# Band gaps for crystals that contain germanium

The band gaps of 9 crystals that contain germanium in this table come from RPBE calculations in VASP. Atomic positions and cells were first relaxed with PBEsol. The mean atomic mass follows directly from the composition and was not calculated.

| crystal | structure | band gap (eV) | mean atomic mass (u) |
|---|---|---|---|
| GeO2 | P4_2/mnm | 1.605 | 34.88 |
| Si5Ge | I-4m2 | 0.595 | 35.51 |
| ZrTiGe2O6 | Pmm2 | 1.621 | 38.03 |
| GeS2 | I-42d | 2.494 | 45.58 |
| Si3Ge5 | P3m1 | 0.297 | 55.93 |
| SiGeSn | Ima2 | 0.000 | 73.14 |
| NiPdGe2 | Pmn2_1 | 0.000 | 77.59 |
| NiPd2RuGe2 | P-6m2 | 0.000 | 86.31 |
| Ga2Pd3PtGe2 | Pm | 0.000 | 99.88 |

For GeO2 and Si5Ge the mean atomic mass is close, 34.88 u and 35.51 u, while the band gap is clearly apart, 1.605 eV and 0.595 eV. Where the mean atomic mass is higher, the band gap is usually smaller.

An exception: GeS2 has a higher mean atomic mass than GeO2 (45.58 u against 34.88 u), while its band gap is larger (2.494 eV against 1.605 eV). The 3 crystals that contain palladium have a mean band gap of 0.000 eV, the others one of 1.102 eV.